Calculations with PBE in GPAW 26.7.0 with local orbitals gave minimum direct gaps for 11 crystals of three elements. The results are listed below. The column for mean atomic mass is not a result of the calculations. It is taken from the formula.

\begin{tabular}{lrr}
\hline
crystal & mean atomic mass (u) & minimum direct gap (eV) \\
\hline
HfSiO4 (I4\_1/a) & 45.1 & 4.8 \\
Ti2SnO6 (C222) & 34.5 & 3.4 \\
Rb2TiCl6 (Fm-3m) & 47.9 & 2.1 \\
Ta3NbO10 (Pm) & 56.8 & 2.3 \\
HfSiO4 (P2) & 45.1 & 4.8 \\
ZrSiO4 (I-4m2) & 30.6 & 3.3 \\
Mg2TeS (P4/mmm) & 52.1 & 1.3 \\
CuAgCl2 (P3m1) & 60.6 & 0.2 \\
MgHgSe2 (P3m1) & 95.7 & 0.2 \\
ZnCdSe2 (P3m1) & 83.9 & 0.6 \\
In3BP4 (Pm) & 59.9 & 0.2 \\
\hline
\end{tabular}

For the 3 crystals that contain silicon, the minimum direct gap averages 4.3 eV. For the remaining crystals it averages 1.3 eV. Where the mean atomic mass is higher, the minimum direct gap is mostly smaller. Compare HfSiO4 (I4_1/a) and ZrSiO4. For HfSiO4 (I4_1/a), the mean atomic mass is 45.1 u, for ZrSiO4 it is 30.6 u. So the mean atomic mass of HfSiO4 (I4_1/a) is higher. But the minimum direct gap of HfSiO4 (I4_1/a), 4.8 eV, is larger than that of ZrSiO4, 3.3 eV.